Survey of band gaps across crystals that contain indium

Calculations with HSEsol in the unnamed plane-wave code provided the band gaps of 13 crystals that contain indium, which are presented in the following table. Prior to these calculations, all structures were relaxed with PBEsol. The mean atomic mass given in the table is not a calculated quantity. It follows directly from the chemical formula.

| crystal | band gap (eV) | mean atomic mass (u) |
|---|---|---|
| Ba3In2O6 (I4/mmm) | 2.07 | 67.06 |
| LuGa2InO6 (R3) | 3.89 | 52.52 |
| Li2ScInO4 (I-4m2) | 4.44 | 29.71 |
| Y4AlGaIn4N10 (Pm) | 2.49 | 52.58 |
| Cr4InAuTe8 (F-43m) | 0.00 | 110.04 |
| In2O (Pn-3m) | 0.00 | 81.88 |
| Ba2TaInO6 (P4/mmm) | 1.78 | 66.64 |
| Ba2NbInO6 (P4/mmm) | 1.18 | 57.84 |
| Sc4InN5 (C2/m) | 1.72 | 36.47 |
| Ga2In3As2P3 (R3m) | 0.82 | 72.67 |
| GaIn2N3 (Imm2) | 1.02 | 56.90 |
| Ba2VInO6 (P4/mmm) | 0.00 | 53.64 |
| GaIn3O6 (R3) | 2.88 | 51.02 |

- In the sequence Ba2VInO6 0.00 eV, Ba2NbInO6 1.18 eV, Ba2TaInO6 1.78 eV, only one element changes, descending one group of the periodic table, and each step raises the band gap.
- An inverse relation between band gap and mean atomic mass is apparent. Crystals whose band gap is larger generally have a lower mean atomic mass, though not in every case.
- Ba3In2O6 and Ba2VInO6 go against this tendency. Ba3In2O6 has the larger band gap of the two (2.07 eV against 0.00 eV). Yet its mean atomic mass is higher: 67.06 u against 53.64 u.